I ran PBE+D3(BJ) calculations in VASP for 12 crystals of the CsCl type and collected their lattice parameter a and density in the table below. Mean atomic mass is fixed by the formula, so it is not a result of these calculations.

```
crystal  a (Å)  density (g/cm³)  mean atomic mass (u)
CsI      4.565              4.5                129.91
RbBr     4.110              4.0                 82.69
PbTe     3.935              9.1                167.40
PbSe     3.723              9.2                143.09
MgTl     3.618              8.0                114.34
PbS      3.596              8.5                119.63
LiPb     3.494              8.3                107.07
ScAg     3.384              6.5                 76.41
TaRu     3.146             15.0                141.01
ZnCu     2.916              8.6                 64.46
AlFe     2.844              6.0                 41.41
CuO      2.608              7.4                 39.77
```

The lattice parameter a ranges from 2.608 Å for CuO to 4.565 Å for CsI. I see a tendency for the mean atomic mass to follow the lattice parameter a: where the lattice parameter a is larger, the mean atomic mass is mostly higher too. I find that RbBr and TaRu break the tendency. RbBr has the larger lattice parameter a (4.110 Å to 3.146 Å), while its mean atomic mass, 82.69 u, is lower than that of TaRu, 141.01 u. The lattice parameter a goes up step by step in PbS 3.596 Å, PbSe 3.723 Å, PbTe 3.935 Å, as one element is exchanged for the element below it in the same group.